Listed below are the transverse speed of sound, elastic constant C11 and elastic constant C44 of 11 crystals of space group P4/mmm, as calculated using PBEsol and the VASP 6.6.1 code.

```json
[
  {"crystal": "TaNbRu6", "transverse speed of sound (km/s)": 3.39, "C11 (GPa)": 438, "C44 (GPa)": 190.61},
  {"crystal": "NbCo2Rh", "transverse speed of sound (km/s)": 3.78, "C11 (GPa)": 416, "C44 (GPa)": 189.26},
  {"crystal": "ZrMoC2", "transverse speed of sound (km/s)": 4.94, "C11 (GPa)": 508, "C44 (GPa)": 166.52},
  {"crystal": "Hf3TiN4", "transverse speed of sound (km/s)": 3.79, "C11 (GPa)": 518, "C44 (GPa)": 132.04},
  {"crystal": "TiRu2Mo", "transverse speed of sound (km/s)": 3.32, "C11 (GPa)": 447, "C44 (GPa)": 120.01},
  {"crystal": "Al3Ni2Ru", "transverse speed of sound (km/s)": 3.86, "C11 (GPa)": 271, "C44 (GPa)": 116.29},
  {"crystal": "HfTaSi2", "transverse speed of sound (km/s)": 2.46, "C11 (GPa)": 226, "C44 (GPa)": 26.88},
  {"crystal": "NbSeF2", "transverse speed of sound (km/s)": 3.15, "C11 (GPa)": 247, "C44 (GPa)": 25.77},
  {"crystal": "NbCu2Pt", "transverse speed of sound (km/s)": 1.42, "C11 (GPa)": 249, "C44 (GPa)": 21.23},
  {"crystal": "CsGeI2Cl", "transverse speed of sound (km/s)": 1.75, "C11 (GPa)": 54, "C44 (GPa)": 11.64},
  {"crystal": "ScAlSb2", "transverse speed of sound (km/s)": 2.11, "C11 (GPa)": 105, "C44 (GPa)": 10.41}
]
```

Of all entries, Hf3TiN4 shows the highest elastic constant C11, 518 GPa, and CsGeI2Cl the lowest, 54 GPa. For most of the crystals, a higher elastic constant C11 goes together with a higher elastic constant C44. Not all crystals follow this pattern. The elastic constant C11 is higher for Hf3TiN4 (518 GPa) than for TaNbRu6 (438 GPa), whereas the elastic constant C44 of Hf3TiN4 (132.04 GPa) is lower than that of TaNbRu6 (190.61 GPa).